Calculated formation energy and Drude plasma energy of crystals of space group Cmmm that contain gold

Calculations with r2SCAN, run in the unnamed code, supply the formation energy and Drude plasma energy of the 6 crystals of space group Cmmm that contain gold in the table. The calculations play no part in the mean atomic mass, which the formula already gives.

| crystal | mean atomic mass (u) | formation energy (eV/atom) | Drude plasma energy (eV) |
|---|---|---|---|
| AgAu3 | 174.7 | −0.0476 | 8.70 |
| CuAu3 | 163.6 | 0.0115 | 8.48 |
| ZnAu3 | 164.1 | −0.0986 | 7.75 |
| Nb3Au | 118.9 | −0.1155 | 5.66 |
| In3Ni2Au | 109.8 | −0.2253 | 5.21 |
| V5Au | 75.3 | −0.0500 | 3.77 |

The table shows a tendency for the mean atomic mass to increase along with the Drude plasma energy. Compare CuAu3 with ZnAu3: the Drude plasma energy of CuAu3, 8.48 eV, exceeds that of ZnAu3, 7.75 eV, yet the mean atomic mass of CuAu3, 163.6 u, is lower than the 164.1 u of ZnAu3. The Drude plasma energy ranges from 3.77 eV for V5Au to 8.70 eV for AgAu3.